**Crystals with the hcp structure: density, lattice parameter c and mean nearest-neighbour distance**

For 10 crystals with the hcp structure, the table gives the density, lattice parameter c and mean nearest-neighbour distance obtained from vdW-DF-C09 calculations in SIESTA.

```
crystal  density (g/cm³)   c (Å)  mean nearest-neighbour distance (Å)
Y                   4.76  5.5959                                3.478
Mg                  1.79  5.1740                                3.169
Tl                 11.56  5.4521                                3.402
Ag                 10.61  4.7130                                2.876
Ta                 16.53  5.0837                                2.874
Re                 21.15  4.4505                                2.735
Ir                 22.38  4.4246                                2.716
Al                  2.71  4.7869                                2.825
Cd                  9.31  5.1869                                2.987
Ti                  4.74  4.5922                                2.843
```

Where the mean nearest-neighbour distance is larger, the lattice parameter c is usually larger too. With a mean nearest-neighbour distance of 3.169 Å, Mg exceeds Cd (2.987 Å) in this respect, yet the lattice parameter c of Mg, 5.1740 Å, is smaller than that of Cd, 5.1869 Å. Of all entries, Y shows the largest mean nearest-neighbour distance and Ir the smallest, with 3.478 Å and 2.716 Å respectively.